In the table, calculated values of the formation energy and volume per atom are given for 10 crystals that contain molybdenum. The calculations were performed with VASP 6.6.1 at the PBE+U level.

| crystal | formation energy (eV/atom) | volume per atom (Å³) |
|---|---|---|
| CsCrMo2O8 (P-3m1) | -2.231 | 19.80 |
| CsNiMo2O8 (P-3) | -1.869 | 19.20 |
| RbFeMo2O8 (P-3m1) | -2.084 | 18.60 |
| V2TlMo4O17 (P-3m1) | -2.035 | 15.62 |
| Rb2VMo3O12 (C2) | -2.208 | 15.46 |
| CoMoO3F2 (Cmcm) | -2.154 | 13.08 |
| Ba5Cr4MoO15 (Amm2) | -2.619 | 13.06 |
| Eu2NiMoO6 (Fm-3m) | -2.483 | 12.56 |
| ZnFeMo3O8 (Cmc2_1) | -1.863 | 12.45 |
| Li2Fe3MoO8 (Cmc2_1) | -1.933 | 10.70 |

The volume per atom and the formation energy appear to be unrelated within this set.